# Comparing cobalt vacancies by defect formation energy, maximum shift of a host atom and outward shift of the neighbours

What follows is a set of 11 cobalt vacancies, with the defect formation energy, maximum shift of a host atom and outward shift of the neighbours of each worked out by calculation with MACE-MPA-0 in MACE.

| crystal | crystal structure | defect | defect formation energy (eV) | max. shift of a host atom (Å) | mean outward shift of neighbours (Å) |
|---|---|---|---|---|---|
| Mn2CoSi | F-43m | Co vacancy, cell of 31 atoms | 1.4 | 0.328 | −0.144 |
| CoNiSi4 | R-3m | Co vacancy, cell of 23 atoms | 2.9 | 0.129 | −0.059 |
| AlCo | CsCl type | Co vacancy, cell of 31 atoms | 0.0 | 0.049 | −0.049 |
| Al2CoRh | P4/mmm | Co vacancy, cell of 31 atoms | 1.1 | 0.045 | −0.045 |
| FeCoB2 | Pmn2_1 | Co vacancy, cell of 31 atoms | 1.5 | 0.070 | −0.027 |
| FeCo4 | I4/mmm | Co vacancy (next to 8 Co and 4 Fe), cell of 24 atoms | 1.7 | 0.056 | −0.026 |
| CoCu | R-3m | Co vacancy, cell of 31 atoms | 1.3 | 0.043 | −0.017 |
| TaCo3 | Cu3Au type | Co vacancy, cell of 31 atoms | 2.0 | 0.067 | −0.015 |
| MnCoNi6 | P4/mmm | Co vacancy, cell of 31 atoms | 1.3 | 0.023 | −0.012 |
| CoAu3 | Cu3Au type | Co vacancy, cell of 31 atoms | −0.5 | 0.011 | −0.011 |
| LuMnCoSi2 | I-4m2 | Co vacancy, cell of 24 atoms | 2.3 | 0.029 | 0.004 |

As a loose trend, the outward shift of the neighbours is smaller in those crystals whose maximum shift of a host atom is larger. The trend is not without exceptions. The maximum shift of a host atom of the Co vacancy in TaCo3 is larger than that of the Co vacancy in Al2CoRh, 0.067 Å compared with 0.045 Å, but the outward shift of the neighbours of the Co vacancy in TaCo3 is larger: −0.015 Å against −0.045 Å. Those 3 crystals that contain silicon come out at 0.162 Å for the mean maximum shift of a host atom, and the remaining crystals at 0.045 Å. No crystal in the table has a maximum shift of a host atom above that of the Co vacancy in Mn2CoSi, which comes to 0.328 Å, and none falls below that of the Co vacancy in CoAu3, at 0.011 Å. These energies are for neutral defects, with atoms exchanged against the pure elements.